# Distance to the site's neighbours and maximum gap near the Fermi level of point defects in crystals that contain oxygen

Calculated values of the distance to the site's neighbours and maximum gap near the Fermi level are reported for 9 point defects in crystals that contain oxygen. All calculations were performed with SIESTA at the PW91 level.

<table>
<tr><th>crystal</th><th>crystal structure</th><th>defect</th><th>mean distance to neighbours (Å)</th><th>max. gap near the Fermi level (eV)</th></tr>
<tr><td>HfSiO4</td><td>Cmmm</td><td>12.5% Cl</td><td>2.42</td><td>2.41</td></tr>
<tr><td>Na2CaOF2</td><td>P4/mmm</td><td>Cd-doped, cell of 24 atoms</td><td>2.39</td><td>1.75</td></tr>
<tr><td>BaZr2PbO6</td><td>Pmm2</td><td>8.33% F</td><td>2.26</td><td>3.30</td></tr>
<tr><td>PdSeO4</td><td>C2/c</td><td>16.7% Ag</td><td>2.20</td><td>0.82</td></tr>
<tr><td>ZrTiPb2O6</td><td>Amm2</td><td>8.33% N</td><td>2.18</td><td>1.50</td></tr>
<tr><td>CaH2CClO3</td><td>C2/m</td><td>Br-doped, cell of 32 atoms</td><td>2.17</td><td>3.32</td></tr>
<tr><td>WMoO6</td><td>P4mm</td><td>Nb-doped, cell of 32 atoms</td><td>1.94</td><td>0.42</td></tr>
<tr><td>ZnPbO2</td><td>P4/nmm</td><td>25% Al, +2% biaxial strain in the (001) plane</td><td>1.92</td><td>0.45</td></tr>
<tr><td>AlGaO3</td><td>R3c</td><td>12.5% Si</td><td>1.85</td><td>3.16</td></tr>
</table>

With 3.32 eV, the maximum gap near the Fermi level of Br-doped CaH2CClO3 is the largest in the set. The smallest maximum gap near the Fermi level, 0.42 eV, is calculated for Nb-doped WMoO6. A clear connection between maximum gap near the Fermi level and distance to the site's neighbours cannot be established from these data.